## Calculated electron affinity, minimum direct gap and ionisation energy of films that contain lead

Below are electron affinity, minimum direct gap and ionisation energy for 11 films that contain lead, as obtained from calculations with HSEsol in VASP. Relaxation of the structures had been done separately with PBEsol.

```
crystal              crystal structure                    film  electron affinity (eV)  minimum direct gap (eV)  ionisation energy (eV)
Pb3SeS2(010)                      Immm                   6.0 Å                     2.8                    1.964                     4.8
Pb2SeS(110)                     P4/mmm                   6.0 Å                     2.9                    1.809                     4.8
PbSe(110)                    rock salt                   4.3 Å                     3.1                    2.346                     5.3
CdPbTeSe(11-20)                   P3m1                   4.6 Å                     3.1                    2.846                     5.6
PbTe(001)                    rock salt                   6.4 Å                     3.2                    1.626                     4.8
SnPbSe2(11-20)                    R-3m                   4.3 Å                     3.3                    1.887                     5.1
SnPb2S3(100)                      Immm                   8.3 Å                     3.4                    1.641                     4.9
PbS(001)                     rock salt                  14.7 Å                     3.5                    1.161                     4.6
Pb5Te4Se(11-20)                   R-3m                   9.0 Å                     3.8                    1.436                     5.1
Cd3Ge5Pb2N10(11-20)                  –  8 Å, Pb at the surface                     4.0                    1.447                     5.4
Pb2TeS(010)                          –   8 Å, S at the surface                     4.2                    1.074                     5.2
```

A larger electron affinity mostly goes with a smaller minimum direct gap in this table. CdPbTeSe(11-20) and Pb3SeS2(010) do not follow this tendency. CdPbTeSe(11-20) has the larger electron affinity (3.1 eV against 2.8 eV), but its minimum direct gap is larger (2.846 eV against 1.964 eV). The largest minimum direct gap in the table belongs to CdPbTeSe(11-20) (2.846 eV), the smallest to Pb2TeS(010) (1.074 eV).